For 6 crystals of space group P4/nmm, the Young's modulus, Debye temperature and density were calculated with PBE, using CP2K 2026.2, and the results are collected in the following table.

```
crystal,Young's modulus (GPa),elastic Debye temperature (K),density (g/cm³)
LaHS,106.2,355.96,5.217
ZrSeO,195.4,450.57,6.748
WO3,229.5,501.82,6.852
ZrSiSe,130.2,375.96,5.874
WSiAs,211.1,377.07,10.137
SrCaH4,67.3,452.70,2.390
```

On the whole, the crystals with the higher Young's modulus are also those with the higher density. An exception is WO3. Its Young's modulus of 229.5 GPa exceeds the 211.1 GPa of WSiAs, but its density, 6.852 g/cm³, is lower than that of WSiAs, 10.137 g/cm³. The Young's modulus is highest for WO3, at 229.5 GPa, and lowest for SrCaH4, at 67.3 GPa.

Because volumes from PBE are usually slightly larger than measured values, the densities derived from them are usually slightly too low.